# Crystals that contain oxygen and their mean nearest-neighbour distance and elastic constant C13

For 7 crystals that contain oxygen we calculated the mean nearest-neighbour distance and elastic constant C13 with LDA in SIESTA, and the table collects those values.

```
crystal    structure  mean nearest-neighbour distance (Å)  C13 (GPa)
BaSnO2          P4mm                                 2.33       58.8
PbO           P4/nmm                                 2.32       20.2
Ba2ZrSnO6     P4/mmm                                 2.23       84.0
YAgO2           R-3m                                 2.08       91.0
InAgO2          R-3m                                 2.08      101.9
SnO2        P4_2/mnm                                 2.06      145.6
HfO2          rutile                                 2.06      172.0
```

A crystal with a higher elastic constant C13 here usually has a smaller mean nearest-neighbour distance, though it isn't a strict rule. If you compare BaSnO2 with PbO, it goes against the trend. BaSnO2 has the higher elastic constant C13 (58.8 GPa against 20.2 GPa), and still its mean nearest-neighbour distance (2.33 Å) is larger than that of PbO (2.32 Å).